The table lists the densities of states near the Fermi level of 11 crystals of three elements, calculated with r2SCAN+rVV10 in VASP. The crystal structures were relaxed with PBE beforehand. No calculation is needed for the mean atomic mass, which the formula fixes.

| crystal | structure | mean atomic mass (u) | DOS within 0.2 eV of the Fermi level (states/eV per atom) |
|---|---|---|---|
| Ga2Cd3Pt3 | Pmm2 | 132.7 | 0.309 |
| CdPbSe2 | P4/mmm | 119.4 | 0.125 |
| VPtSi | P-62m | 91.4 | 0.539 |
| ZrWN2 | P4/mmm | 75.8 | 0.514 |
| Mg4CdAg5 | P4/mmm | 74.9 | 0.268 |
| CoCu2Ag | P4/mmm | 73.5 | 0.418 |
| NiCu3Ru | I4mm | 70.1 | 0.966 |
| ZrTiMn | Imma | 64.7 | 0.901 |
| TiWO4 | Cmmm | 49.3 | 0.612 |
| LaTiO3 | cubic perovskite | 47.0 | 0.418 |
| ZrAlB4 | Pmmm | 26.9 | 0.145 |

NiCu3Ru has the highest density of states near the Fermi level in the table (0.966 states/eV per atom). The lowest belongs to CdPbSe2 (0.125 states/eV per atom). The mean atomic mass does not follow the density of states near the Fermi level in any clear way here. For the 3 crystals that contain cadmium, the mean density of states near the Fermi level comes to 0.234 states/eV per atom. For the others it comes to 0.564 states/eV per atom.